# Formation energy, band gap and mean nearest-neighbour distance of crystals of space group R-3m

The table lists the formation energy, band gap and mean nearest-neighbour distance of 12 crystals of space group R-3m, calculated with r2SCAN in VASP 6.6.1.

\begin{tabular}{lrrr}
\hline
crystal & formation energy (eV/atom) & band gap (eV) & mean nearest-neighbour distance (Å) \\
\hline
HfSn3S8 & -0.7831 & 1.06 & 2.57 \\
V2SiC & -0.4831 & 0.00 & 2.17 \\
Sn2SeS & -0.3983 & 0.00 & 2.94 \\
ZrTaCN & -1.2601 & 0.00 & 2.24 \\
BaCdF4 & -3.2503 & 4.50 & 2.40 \\
InAgS2 & -0.5311 & 0.38 & 2.68 \\
LiAuBr2 & -0.8265 & 1.27 & 2.81 \\
YSc2AlN4 & -1.8461 & 0.56 & 2.23 \\
WMo & 0.4334 & 0.00 & 2.71 \\
LiCoO2 & -1.7987 & 1.85 & 1.96 \\
LaCuTe2 & -0.9539 & 1.01 & 3.03 \\
WMoC2 & 0.1795 & 0.00 & 2.18 \\
\hline
\end{tabular}

A higher formation energy tends to go with a smaller band gap. HfSn3S8 breaks the pattern relative to ZrTaCN. Its formation energy is higher (-0.7831 eV/atom against -1.2601 eV/atom), and still its band gap is larger (1.06 eV against 0.00 eV). Crystals that contain carbon (3 of them) reach a mean band gap of 0.00 eV, against 1.18 eV for the rest.